This brief covers 10 crystals with the Heusler structure. The maximum zone-centre phonon frequency without LO shift and Fermi velocity in the table come from my r2SCAN calculations in GPAW.

| crystal | max. phonon at Γ, no LO shift (cm⁻¹) | mean Fermi velocity (×10⁵ m/s) |
|---|---|---|
| LiCdAg2 | 299.3 | 12.29 |
| CuAu2Sn | 118.7 | 9.83 |
| LiIn2Rh | 333.0 | 9.47 |
| LiMg2Pt | 368.8 | 8.58 |
| LiAl2Rh | 463.4 | 8.51 |
| LiAl2Ir | 454.9 | 8.16 |
| ZnCo2Ge | 248.8 | 5.01 |
| Al2CoRh | 351.3 | 3.99 |
| VAlCo2 | 363.8 | 3.24 |
| TiCo2Bi | 191.0 | 1.66 |

In this table, the Fermi velocity and the maximum zone-centre phonon frequency without LO shift show no clear relation. The crystals that contain cobalt, 4 in number, average 3.48 ×10⁵ m/s in Fermi velocity, while the rest average 9.47 ×10⁵ m/s.